**Table: maximum atomic spin moment and maximum gap near the Fermi level for point defects in crystals that contain strontium**

We ran AM05 calculations in SIESTA on 6 point defects in crystals that contain strontium and collected their maximum atomic spin moment and maximum gap near the Fermi level in the table below. Before these calculations, all structures had been relaxed with PBEsol.

```
crystal     crystal structure                                          defect  max. spin moment of an atom (μB)  max. gap near the Fermi level (eV)
BaSrTi2O6                 R3m      Ti vacancy (site 1 of 2), cell of 29 atoms                              0.60                               1.255
SrF2                     Pnma                       S-doped, cell of 24 atoms                              0.71                               4.868
SrTiO3                 P4/mmm  5.56% N, +1% biaxial strain in the (001) plane                              0.53                               1.164
SrAs2O6                 P-31m                      Ge-doped, cell of 27 atoms                              0.09                               3.489
SrO                 rock salt                       K-doped, cell of 32 atoms                              0.10                               3.371
Ba2SrTi3O9               P4mm       O vacancy (site 4 of 6), cell of 29 atoms                              0.01                               1.781
```

- Of all the entries, S-doped SrF2 has the largest maximum gap near the Fermi level, at 4.868 eV, and SrTiO3 with 5.56% N has the smallest, at 1.164 eV.
- In this table, the maximum atomic spin moment and the maximum gap near the Fermi level show no clear relation to each other.
- The 3 crystals that contain titanium have a mean maximum gap near the Fermi level of 1.400 eV. The others average 3.909 eV.